## Calculated Debye temperature, bulk modulus and Poisson's ratio of elemental crystals

Below are 20 elemental crystals with their Debye temperature, bulk modulus and Poisson's ratio, as calculated using LAMMPS with MEAM.

```
crystal        elastic Debye temperature (K)  bulk modulus (GPa)  Poisson's ratio
C (diamond)                          1681.10                 445            0.231
C (P6_3/mmc)                         1701.33                 444            0.225
Ir (fcc)                              431.54                 372            0.248
Pt (fcc)                              239.18                 289            0.394
Pt (hcp)                              254.36                 288            0.380
Co (bcc)                              447.97                 197            0.323
Co (fcc)                              471.77                 195            0.303
Pd (hcp)                              287.52                 195            0.376
Cr (bcc)                              598.55                 191            0.233
Co (Fd-3m)                            473.77                 181            0.291
Fe (bcc)                              484.20                 173            0.285
Nb (bcc)                              248.79                 173            0.413
Pd (Fd-3m)                            364.57                 160            0.275
V (bcc)                               406.04                 159            0.352
Si (P6_3/mmc)                         737.05                 101            0.166
Si (diamond)                          641.05                  99            0.231
Zr (hcp)                              284.87                  97            0.324
Zr (fcc)                              290.89                  96            0.315
Zr (P6/mmm)                           236.59                  93            0.370
Mg (R-3m)                             381.90                  37            0.283
```

Debye temperature ranges from 236.59 K for Zr (P6/mmm) up to 1701.33 K for C (P6_3/mmc). By and large, Debye temperature decreases as Poisson's ratio increases across these crystals. One exception: Co (bcc) has the higher Poisson's ratio (0.323 against 0.275 for Pd (Fd-3m)), yet its Debye temperature (447.97 K) is higher than that of Pd (Fd-3m) (364.57 K). Co (fcc) and Mg form a further exception. Co (fcc) has the higher Poisson's ratio (0.303 against 0.283), yet its Debye temperature (471.77 K) is higher than that of Mg (381.90 K). Close in Poisson's ratio (0.231 vs. 0.233), C (diamond) and Cr still differ clearly in Debye temperature: 1681.10 K against 598.55 K.